This table covers 7 crystals of space group Imm2 that contain bismuth. The columns give maximum zone-centre phonon frequency without LO shift, transverse speed of sound and shear modulus, calculated with PET-MAD-S 1.6 using UPET 0.3.1.

| crystal | max. phonon at Γ, no LO shift (cm⁻¹) | transverse speed of sound (km/s) | shear modulus (GPa) |
|---|---|---|---|
| Al2GaBi2P | 406.9 | 2.265 | 29.2 |
| TaNbBi2 | 229.7 | 2.272 | 64.6 |
| GaIn2BiSb2 | 191.6 | 1.903 | 22.1 |
| SrCaBi | 174.9 | 2.081 | 22.3 |
| GaIn2Bi3 | 173.7 | 1.643 | 19.1 |
| SrLaBi | 127.0 | 1.851 | 23.0 |
| RbSrBi | 111.3 | 1.426 | 9.9 |

As a tendency, a higher transverse speed of sound goes with a higher maximum zone-centre phonon frequency without LO shift. TaNbBi2 and Al2GaBi2P go against the tendency. The transverse speed of sound is higher for TaNbBi2, at 2.272 km/s against 2.265 km/s. Its maximum zone-centre phonon frequency without LO shift is still lower, at 229.7 cm⁻¹ against 406.9 cm⁻¹.